Table of volume per atom and minimum direct gap for crystals that contain boron

We calculated the volume per atom and minimum direct gap of 9 crystals that contain boron with MS-PBEl, using VASP 6.6.1. The table collects the results.

| crystal | volume per atom (Å³) | minimum direct gap (eV) |
|---|---|---|
| BAs (zinc blende) | 13.871 | 3.69 |
| AgSiBO4 (I-4) | 11.511 | 3.24 |
| GaB2As3 (Imm2) | 16.504 | 1.07 |
| BAs (wurtzite) | 13.858 | 2.46 |
| GaB2P3 (Imm2) | 14.200 | 1.15 |
| GaB2Sb3 (Imm2) | 21.460 | 0.51 |
| AgGeBO4 (I-4) | 12.221 | 2.41 |
| AgSnBO4 (I-4) | 13.770 | 1.21 |
| CuBSe2 (I-42d) | 16.941 | 1.69 |

Crystals with a larger volume per atom mostly have a smaller minimum direct gap. Compare BAs (zinc blende) and AgGeBO4. The volume per atom of BAs (zinc blende) is larger, 13.871 Å³ against 12.221 Å³, but its minimum direct gap is larger: 3.69 eV against 2.41 eV. The volume per atom ranges from 11.511 Å³ for AgSiBO4 up to 21.460 Å³ for GaB2Sb3. Split the table: 3 crystals contain gallium. Their mean volume per atom is 17.388 Å³, against 13.695 Å³ for the rest.